The table lists distance to the site's neighbours, maximum gap near the Fermi level and maximum atomic spin moment for 12 point defects in crystals that contain oxygen. I calculated every value with HSE06, running VASP.

```json
[
  {"crystal": "Al2O3", "crystal structure": "R-3c", "defect": "Cu-doped, cell of 40 atoms", "mean distance to neighbours (Å)": 1.97, "max. gap near the Fermi level (eV)": 4.9, "max. spin moment of an atom (μB)": 1.0},
  {"crystal": "MgO", "crystal structure": "rock salt", "defect": "Ga-doped, cell of 32 atoms", "mean distance to neighbours (Å)": 2.19, "max. gap near the Fermi level (eV)": 4.1, "max. spin moment of an atom (μB)": 0.4},
  {"crystal": "Li3PO4", "crystal structure": "Pmn2_1", "defect": "N-doped, cell of 32 atoms", "mean distance to neighbours (Å)": 1.62, "max. gap near the Fermi level (eV)": 4.0, "max. spin moment of an atom (μB)": 0.6},
  {"crystal": "Ba5Ta4O15", "crystal structure": "P-3m1", "defect": "H-doped, cell of 24 atoms", "mean distance to neighbours (Å)": 2.01, "max. gap near the Fermi level (eV)": 3.8, "max. spin moment of an atom (μB)": 0.5},
  {"crystal": "SiO2", "crystal structure": "P4_12_12", "defect": "12.5% C", "mean distance to neighbours (Å)": 1.81, "max. gap near the Fermi level (eV)": 3.8, "max. spin moment of an atom (μB)": 0.9},
  {"crystal": "ZrO2", "crystal structure": "P4_2/nmc", "defect": "Mo-doped, cell of 24 atoms", "mean distance to neighbours (Å)": 1.98, "max. gap near the Fermi level (eV)": 3.5, "max. spin moment of an atom (μB)": 1.7},
  {"crystal": "Si3Bi2O9", "crystal structure": "P6_3/m", "defect": "Ti-doped, cell of 28 atoms", "mean distance to neighbours (Å)": 1.90, "max. gap near the Fermi level (eV)": 3.4, "max. spin moment of an atom (μB)": 0.9},
  {"crystal": "HfO2", "crystal structure": "P4_2/nmc", "defect": "Rh-doped, cell of 24 atoms", "mean distance to neighbours (Å)": 1.97, "max. gap near the Fermi level (eV)": 2.5, "max. spin moment of an atom (μB)": 0.7},
  {"crystal": "Zr3GeO8", "crystal structure": "I-42m", "defect": "P-doped, cell of 24 atoms", "mean distance to neighbours (Å)": 2.53, "max. gap near the Fermi level (eV)": 1.6, "max. spin moment of an atom (μB)": 0.3},
  {"crystal": "Ba3V2O8", "crystal structure": "R-3m", "defect": "12.5% P", "mean distance to neighbours (Å)": 2.26, "max. gap near the Fermi level (eV)": 1.4, "max. spin moment of an atom (μB)": 0.4},
  {"crystal": "AlCuO2", "crystal structure": "P6_3/mmc", "defect": "Pt-doped, cell of 32 atoms", "mean distance to neighbours (Å)": 1.99, "max. gap near the Fermi level (eV)": 1.2, "max. spin moment of an atom (μB)": 0.4},
  {"crystal": "In2O3", "crystal structure": "R-3c", "defect": "P-doped, cell of 30 atoms", "mean distance to neighbours (Å)": 2.57, "max. gap near the Fermi level (eV)": 0.8, "max. spin moment of an atom (μB)": 0.4}
]
```

Looking at maximum atomic spin moment, Mo-doped ZrO2 comes out highest at 1.7 μB and P-doped Zr3GeO8 lowest at 0.3 μB. Broadly speaking, a crystal with a larger distance to the site's neighbours has a smaller maximum atomic spin moment, but the pattern is not strict. Against this, Mo-doped ZrO2 has a larger distance to the site's neighbours than N-doped Li3PO4 (1.98 Å against 1.62 Å), while its maximum atomic spin moment is larger: 1.7 μB against 0.6 μB. Take Mo-doped ZrO2 and Pt-doped AlCuO2. Their distance to the site's neighbours is almost equal (1.98 Å against 1.99 Å), while their maximum atomic spin moment differs clearly (1.7 μB against 0.4 μB).